This table lists the mean nearest-neighbour distances of 10 crystals that contain nickel, which I calculated with PET-OMAD-S in UPET 0.3.1. Note on the mean atomic mass: it is derived from the formula, not from the calculations.

\begin{tabular}{lrrr}
\hline
crystal & structure & mean atomic mass (u) & mean nearest-neighbour distance (Å) \\
\hline
NiIr3 & P-6m2 & 158.84 & 2.596 \\
NiCu2Sn & Amm2 & 76.12 & 2.562 \\
Zn3Ni3Ge2 & Pmm2 & 64.68 & 2.487 \\
Ni2Ge & P6\_3/mmc & 63.34 & 2.364 \\
Ni2Cu3 & I4/mmm & 61.60 & 2.472 \\
CaNi2 & cubic Laves & 52.49 & 2.642 \\
Li4NiPdAs4 & C2/m & 49.26 & 2.523 \\
FeNiSi2 & P2\_1 & 42.68 & 2.294 \\
CoNiSi4 & C2/m & 38.33 & 2.294 \\
FeNi2O4 & spinel & 33.89 & 1.837 \\
\hline
\end{tabular}

Of all the crystals here, CaNi2 has the largest mean nearest-neighbour distance (2.642 Å) and FeNi2O4 the smallest mean nearest-neighbour distance (1.837 Å). Crystals with a higher mean atomic mass mostly have a larger mean nearest-neighbour distance as well. Compare Zn3Ni3Ge2 with CaNi2. With 64.68 u against 52.49 u, Zn3Ni3Ge2 has a higher mean atomic mass, yet its mean nearest-neighbour distance of 2.487 Å is smaller than the 2.642 Å of CaNi2.